# Crystals of space group Pmn2_1: band gap and mean nearest-neighbour distance

This table contains 8 crystals of space group Pmn2_1 together with their band gap and mean nearest-neighbour distance, each calculated with LDA as implemented in GPAW.

| crystal | band gap (eV) | mean nearest-neighbour distance (Å) |
|---|---|---|
| WMoSe4 | 0.000 | 2.514 |
| GaAlAs2 | 1.020 | 2.436 |
| WMoS4 | 0.000 | 2.387 |
| NiPtSiGe | 0.000 | 2.376 |
| NiIrSiGe | 0.000 | 2.364 |
| GaAlP2 | 1.417 | 2.349 |
| IrPS | 1.135 | 2.231 |
| GaAlN2 | 3.052 | 1.895 |

Crystals with a larger band gap tend to have a smaller mean nearest-neighbour distance, although not without exception. Although the band gap of GaAlAs2 (1.020 eV) is larger than that of NiIrSiGe (0.000 eV), the mean nearest-neighbour distance of GaAlAs2 (2.436 Å) is larger than that of NiIrSiGe (2.364 Å). Along GaAlN2 3.052 eV, GaAlP2 1.417 eV, GaAlAs2 1.020 eV, where only one element changes, going down its group, the band gap decreases monotonically. The mean band gap is 1.830 eV over the 3 entries that contain gallium and 0.227 eV over all other entries.

As is usual for LDA, the calculated band gaps are expected to be smaller than measured gaps.